Ionisation energy and mean nearest-neighbour distance of films that contain titanium

The following table collects calculated ionisation energy and mean nearest-neighbour distance for 10 films that contain titanium. We obtain them with PBEsol in Quantum ESPRESSO.

| crystal | crystal structure | film | ionisation energy (eV) | mean nearest-neighbour distance (Å) |
|---|---|---|---|---|
| Ti2N2O(010) | Cc | 5.1 Å | 6.0 | 1.863 |
| SrCaTi2O6(100) | I-42m | 5.4 Å | 5.7 | 1.944 |
| TiO2(110) | – | 8 Å, O at the surface | 7.0 | 1.825 |
| TiC(110) | zinc blende | 10.0 Å | 3.6 | 1.984 |
| ZrTiO4(100) | C2/m | 12.1 Å | 7.4 | 1.911 |
| TiGeO4(001) | I4_1/a | 5.1 Å | 7.5 | 1.814 |
| Li2TiO3(010) | Immm | 3.9 Å | 6.0 | 1.947 |
| BaSrTiO4(100) | I4mm | 9.8 Å | 3.8 | 2.125 |
| ZrTiPb2O6(010) | Amm2 | 8.0 Å | 5.5 | 2.014 |
| BaSrZrTiO6(100) | I-4 | 11.4 Å | 6.1 | 2.058 |

The mean nearest-neighbour distance ranges from 1.814 Å for TiGeO4(001) to 2.125 Å for BaSrTiO4(100). When we move to crystals whose mean nearest-neighbour distance is larger, the ionisation energy mostly becomes lower. BaSrZrTiO6(100) runs against this tendency: its mean nearest-neighbour distance is larger than that of SrCaTi2O6(100) (2.058 Å against 1.944 Å), yet its ionisation energy is higher (6.1 eV against 5.7 eV).